## Calculated ionisation energy and band gap for films that contain nitrogen

For 7 films that contain nitrogen, we calculated the ionisation energy and band gap with TASK in VASP 6.6.1, and the results are gathered in the table below. Before these calculations, the structures were relaxed with a different method, HSE06.

\begin{tabular}{lrrrr}
\hline
crystal & crystal structure & film & ionisation energy (eV) & band gap (eV) \\
\hline
TaNO(100) & P2\_1/c & 14.7 Å & 6.9 & 2.470 \\
HC2N3(110) & Cmc2\_1 & 11.6 Å & 6.7 & 3.752 \\
SiN2(001) & Pa-3 & 4.4 Å & 5.7 & 4.376 \\
CdGeN2(010) & Pna2\_1 & 13.7 Å & 5.6 & 1.953 \\
InAlN2(100) & Pna2\_1 & 8.6 Å & 5.2 & 2.084 \\
Mg3N2(10-10) & P6\_3/mmc & 12.0 Å & 2.8 & 1.407 \\
Ba3ZnN2O(110) & P4/mmm & 14.4 Å & 1.9 & 1.278 \\
\hline
\end{tabular}

Crystals with a larger band gap mostly have a higher ionisation energy as well, although this is a tendency rather than a strict rule. Compare SiN2(001) with TaNO(100). Although the band gap of SiN2(001) (4.376 eV) is larger than that of TaNO(100) (2.470 eV), the ionisation energy of SiN2(001) (5.7 eV) is lower than that of TaNO(100) (6.9 eV). SiN2(001) has the largest band gap of the table, 4.376 eV. At the other end is Ba3ZnN2O(110), with 1.278 eV.